### On the density and mean nearest-neighbour distance of crystals of two elements

The table below lists the density and mean nearest-neighbour distance of 13 crystals of two elements, which I calculated with SevenNet-l3i5+D3(BJ) in SevenNet. The mean atomic mass is taken from the formula, so it is not a calculated result like the rest of the table.

| crystal | density (g/cm³) | mean nearest-neighbour distance (Å) | mean atomic mass (u) |
|---|---|---|---|
| HgCl (I4/mmm) | 6.99 | 2.47 | 118.02 |
| CoSi (P2_13) | 6.88 | 2.30 | 43.51 |
| PbI2 (CdI2 type) | 6.08 | 3.24 | 153.67 |
| GeC (P3m1) | 5.89 | 1.98 | 42.32 |
| CdI2 (P3m1) | 5.71 | 3.00 | 122.07 |
| GeP (C2/m) | 4.54 | 2.35 | 51.80 |
| BaH2 (fluorite) | 3.69 | 2.73 | 46.45 |
| BrF3 (Cmc2_1) | 3.65 | 1.88 | 34.22 |
| Si3N4 (I-43d) | 3.48 | 1.75 | 20.04 |
| CO2 (P3_121) | 3.24 | 1.40 | 14.67 |
| Na2O (antifluorite) | 2.48 | 2.38 | 20.66 |
| AlP (wurtzite) | 2.37 | 2.36 | 28.98 |
| HS (P4_12_12) | 1.80 | 1.36 | 16.53 |

On the whole, crystals with a higher mean atomic mass also have a higher density, though the rule is not strict. Not every pair fits. For CdI2 and CoSi the mean atomic mass is 122.07 u and 43.51 u, the density 5.71 g/cm³ and 6.88 g/cm³, so CdI2 has the lower density in spite of its higher mean atomic mass. For CdI2 the mean atomic mass is larger than for CoSi, yet the density is lower. I attribute this to the larger volume per atom of CdI2: 35.50 Å³, compared with 10.50 Å³. The density ranges from 1.80 g/cm³ for HS up to 6.99 g/cm³ for HgCl.